**Project table of crystals of space group Pmn2_1 with density and volume per atom**

For this entry we calculated the density and volume per atom of 10 crystals of space group Pmn2_1, using SevenNet-0 as implemented in SevenNet. No calculation is needed for the mean atomic mass: it follows from the chemical formula.

\begin{tabular}{lrrr}
\hline
crystal & density (g/cm³) & mean atomic mass (u) & volume per atom (Å³) \\
\hline
Bi2IBrO2 & 7.03 & 109.46 & 25.9 \\
LaTaO4 & 4.27 & 63.98 & 24.9 \\
TaBiO4 & 8.53 & 75.65 & 14.7 \\
TaNbO5 & 5.83 & 50.55 & 14.4 \\
KLaC2O6 & 3.45 & 29.80 & 14.3 \\
TaVO5 & 5.55 & 44.56 & 13.3 \\
ZrSnO4 & 5.84 & 45.66 & 13.0 \\
MgZnO2 & 4.10 & 30.42 & 12.3 \\
GeSnO4 & 6.34 & 42.56 & 11.1 \\
MnHO2 & 4.11 & 21.99 & 8.9 \\
\hline
\end{tabular}

The largest volume per atom belongs to Bi2IBrO2, with 25.9 Å³, and the smallest volume per atom to MnHO2, with 8.9 Å³. If you sort by volume per atom, you will see the mean atomic mass climb along with it for most of the crystals, though not for every one. For KLaC2O6 and ZrSnO4 the rule breaks down. The volume per atom is 14.3 Å³ for KLaC2O6 and 13.0 Å³ for ZrSnO4, while the mean atomic mass is 29.80 u for KLaC2O6 and 45.66 u for ZrSnO4, so the mean atomic mass of KLaC2O6 is lower.